Results for crystals that contain terbium: mean nearest-neighbour distance, elastic constant C12 and shear modulus

The table lists mean nearest-neighbour distance, elastic constant C12 and shear modulus for 7 crystals that contain terbium, calculated with PET-OMat-S in UPET.

| crystal | structure | mean nearest-neighbour distance (Å) | C12 (GPa) | shear modulus (GPa) |
|---|---|---|---|---|
| TbO | rock salt | 2.424 | 36.99 | 76.81 |
| TbNiSb | half-Heusler | 2.757 | 43.20 | 60.30 |
| TbYGa4 | P6/mmm | 2.687 | 46.36 | 49.98 |
| TbGaAg2 | Heusler | 2.964 | 72.30 | 12.42 |
| TbN | rock salt | 2.472 | 76.45 | 120.36 |
| TbYZr2Cu4Ru4 | P3m1 | 2.710 | 125.47 | 27.35 |
| TbCoAgB2 | I-4m2 | 2.194 | 129.65 | 74.57 |

Mean nearest-neighbour distance ranges from 2.194 Å for TbCoAgB2 to 2.964 Å for TbGaAg2. Crystals with a larger mean nearest-neighbour distance mostly have a lower shear modulus. The tendency does not hold for TbN compared with TbCoAgB2. Although the mean nearest-neighbour distance of TbN is larger (2.472 Å against 2.194 Å), its shear modulus, 120.36 GPa, is higher than the 74.57 GPa of TbCoAgB2.